Worked example: volume per atom and formation energy for crystals of space group P2/c

We consider 12 crystals of space group P2/c. For each of them, volume per atom and formation energy were calculated with PBEsol, using GPAW.

```
crystal   volume per atom (Å³)  formation energy (eV/atom)
TiTaSi4                 14.094                       −0.62
ZrGe3O8                 11.467                       −2.07
TiAl4Mo                 15.454                       −0.23
HfWSi4                  14.564                       −0.45
ZrHfSi4                 16.015                       −0.64
SrCaSi4                 21.236                       −0.41
Ti2SiGe3                15.085                       −0.55
AgAuTe4                 26.770                       −0.07
LiGaSeS                 17.560                       −0.86
TiMoSi4                 13.544                       −0.59
SnPb                    28.853                        0.05
LiAuTe4                 27.394                       −0.26
```

The volume per atom and the formation energy go roughly hand in hand here. A larger volume per atom generally comes with a higher formation energy. LiGaSeS and HfWSi4 run against this tendency. Although LiGaSeS has the larger volume per atom (17.560 Å³, compared with 14.564 Å³ for HfWSi4), its formation energy of −0.86 eV/atom is lower than the −0.45 eV/atom of HfWSi4. Of all the crystals, SnPb has the largest volume per atom, with 28.853 Å³. At the other end stands ZrGe3O8, with 11.467 Å³. Consider only the 4 crystals that contain titanium. Their mean volume per atom comes to 14.544 Å³. The remaining crystals give a mean of 20.482 Å³.